Reading a table of crystals that contain selenium: mean nearest-neighbour distance, density of states near the Fermi level and density

Consider the following 11 crystals that contain selenium. Their mean nearest-neighbour distance, density of states near the Fermi level and density were calculated using SIESTA 5.4.2 at the LDA level, and the results are given in the table. Unlike the other columns, the mean atomic mass needs no calculation beyond the formula itself.

| crystal | structure | mean nearest-neighbour distance (Å) | DOS within 0.2 eV of the Fermi level (states/eV per atom) | density (g/cm³) | mean atomic mass (u) |
|---|---|---|---|---|---|
| Bi3Se4 | R-3m | 2.914 | 0.4 | 8.029 | 134.69 |
| TaWTeSe3 | P3m1 | 2.590 | 0.6 | 9.512 | 121.55 |
| TaBiSe4 | P2/m | 2.617 | 0.2 | 8.043 | 117.64 |
| PtWSe4 | P2/m | 2.527 | 0.5 | 9.265 | 115.80 |
| Pt3Se5S | Cm | 2.479 | 0.2 | 9.663 | 112.46 |
| ZrTiTe2Se2 | P2/m | 2.651 | 0.3 | 6.173 | 92.04 |
| Ni2TeSe | P4mm | 2.387 | 0.9 | 7.593 | 80.99 |
| NbMoSe3S | P3m1 | 2.511 | 0.5 | 6.504 | 76.30 |
| MnCr3Se4 | P2/m | 2.538 | 0.8 | 6.613 | 65.85 |
| GeSnSe2O2 | Cmmm | 2.169 | 0.4 | 6.124 | 63.55 |
| TiSeS | P2_1/m | 2.430 | 0.3 | 4.677 | 52.97 |

Setting the density of states near the Fermi level against the mean nearest-neighbour distance, we find no consistent pattern in these crystals.